### Crystals with the rock-salt structure: refractive index and maximum zone-centre phonon frequency without LO shift

For 10 crystals with the rock-salt structure, the refractive index and maximum zone-centre phonon frequency without LO shift listed here were obtained from calculations with PBE, carried out in VASP.

```
crystal  long-wavelength refractive index  max. phonon at Γ, no LO shift (cm⁻¹)
MgS                                   2.3                                 226.8
RbF                                   1.4                                 135.6
CsCl                                  1.5                                  88.0
CaS                                   2.2                                 215.5
RbH                                   1.7                                 396.3
AgI                                   2.7                                  48.8
YbS                                   2.3                                 186.8
RbCl                                  1.5                                 102.2
YbO                                   2.0                                 239.7
MgTe                                  3.0                                 141.0
```

Comparison of the refractive index with the maximum zone-centre phonon frequency without LO shift reveals no consistent tendency in either direction. The maximum zone-centre phonon frequency without LO shift ranges from 48.8 cm⁻¹ for AgI to 396.3 cm⁻¹ for RbH.